Table of formation energy and maximum atomic spin moment for crystals of space group P-1

The data set covers 9 crystals of space group P-1. For each of them the table gives the formation energy and maximum atomic spin moment, calculated with PBE+U in VASP.

```
crystal     formation energy (eV/atom)  max. spin moment of an atom (μB)
CaVB2O6                          −2.92                              1.02
NbVSbO6                          −2.50                              1.04
Ni3As4O14                        −1.43                              1.76
V6Zn2NiO18                       −2.16                              1.77
SrV4Ni3O12                       −2.16                              1.78
Na2CrI6O18                       −1.12                              2.13
Mn3CuP2O9                        −2.26                              4.61
Ba2Mn7F18                        −3.23                              4.67
Gd3NCl6                          −2.58                              6.86
```

The formation energy ranges from −3.23 eV/atom for Ba2Mn7F18 up to −1.12 eV/atom for Na2CrI6O18. Across this table, the formation energy shows no clear dependence on the maximum atomic spin moment.